### Longitudinal speed of sound and transverse speed of sound of crystals that contain osmium

Using UPET at the PET-OMAD-S level, we obtain the longitudinal speed of sound and transverse speed of sound for 8 crystals that contain osmium. The table below summarizes them. The formula of each crystal fixes its mean atomic mass, so this column is not a computed result.

<table>
<tr><th>crystal</th><th>structure</th><th>mean atomic mass (u)</th><th>longitudinal speed of sound (km/s)</th><th>transverse speed of sound (km/s)</th></tr>
<tr><td>OsO3</td><td>ReO3 type</td><td>60</td><td>7.265</td><td>4.1</td></tr>
<tr><td>Al4Co3Os</td><td>Im-3m</td><td>59</td><td>6.593</td><td>3.9</td></tr>
<tr><td>Ru3OsSi4</td><td>Im-3m</td><td>76</td><td>6.393</td><td>3.4</td></tr>
<tr><td>Al4Ni3Os</td><td>Im-3m</td><td>59</td><td>6.032</td><td>3.3</td></tr>
<tr><td>Al2RuOs</td><td>P4/mmm</td><td>86</td><td>5.775</td><td>3.1</td></tr>
<tr><td>Al4CoOs3</td><td>Im-3m</td><td>92</td><td>5.624</td><td>3.1</td></tr>
<tr><td>OsRe</td><td>Pmma</td><td>188</td><td>5.277</td><td>2.9</td></tr>
<tr><td>LuOs2Si2</td><td>I4/mmm</td><td>122</td><td>4.577</td><td>2.3</td></tr>
</table>

The table shows a general tendency for the longitudinal speed of sound to rise as the transverse speed of sound rises. OsO3 shows the highest longitudinal speed of sound in the table (7.265 km/s), while LuOs2Si2 shows the lowest (4.577 km/s).